### Computed values of defect formation energy and density of states near the Fermi level for point defects in crystals that contain niobium

For 17 point defects in crystals that contain niobium, the defect formation energy and density of states near the Fermi level were calculated with r2SCAN, using VASP, and the results are collected in the following table.

| crystal | crystal structure | defect | defect formation energy (eV) | DOS within 0.4 eV of the Fermi level (states/eV per atom) |
|---|---|---|---|---|
| Hf2TiNb3N6 | P3m1 | N vacancy (site 3 of 6), cell of 47 atoms | 3.3 | 0.347 |
| NbSi2C3 | P3m1 | Nb interstitial, cell of 25 atoms | 4.8 | 0.236 |
| Nb2CN | P3m1 | H interstitial, cell of 37 atoms | -0.6 | 0.526 |
| HfTaNbC3 | Imm2 | Nb-on-Hf antisite, cell of 30 atoms | 1.1 | 0.285 |
| NbMoN2 | P-6m2 | Nb vacancy, cell of 47 atoms | 0.3 | 0.454 |
| Nb4P3C | P3m1 | C vacancy (site 2 of 2), cell of 47 atoms | 2.1 | 0.505 |
| ZrNbO4 | P-4m2 | Zr-on-Nb antisite, cell of 24 atoms | -3.6 | 0.408 |
| Ta2Nb4C3 | Cm | Nb vacancy (site 3 of 4), cell of 26 atoms | 5.0 | 0.433 |
| NbMoC2 | P-3m1 | Nb-on-Mo antisite, cell of 36 atoms | -0.8 | 0.559 |
| NbMo2 | CdI2 type | Mo-on-Nb antisite, cell of 27 atoms | -0.1 | 0.531 |
| HfTaNb2C4 | P4mm | Hf-on-Ta antisite, cell of 32 atoms | -1.1 | 0.280 |
| Nb6C5N | P-31m | N-on-C antisite (site 3 of 3), cell of 36 atoms | -1.6 | 0.397 |
| HfNbCN | R3m | Hf-on-Nb antisite, cell of 28 atoms | -1.4 | 0.276 |
| Nb2AsP | Imm2 | As-on-Nb antisite (next to 2 As and 4 P), cell of 36 atoms | 4.1 | 0.356 |
| NbSiC2 | P6_3mc | C-on-Si antisite, cell of 32 atoms | 4.4 | 0.323 |
| ZrHfNbN3 | Imm2 | Nb vacancy, cell of 29 atoms | 0.6 | 0.267 |
| NbAl10Mo | P312 | Al vacancy (site 3 of 5), cell of 35 atoms | 2.0 | 0.286 |

At one end of the range lies the Nb-on-Mo antisite in NbMoC2, whose density of states near the Fermi level of 0.559 states/eV per atom is the highest in the table. At the other end lies the Nb interstitial in NbSi2C3, with 0.236 states/eV per atom. When the defect formation energy is compared with the density of states near the Fermi level, no consistent pattern is found for these crystals. The defects are neutral, and their energies are given for atoms exchanged with the pure elements.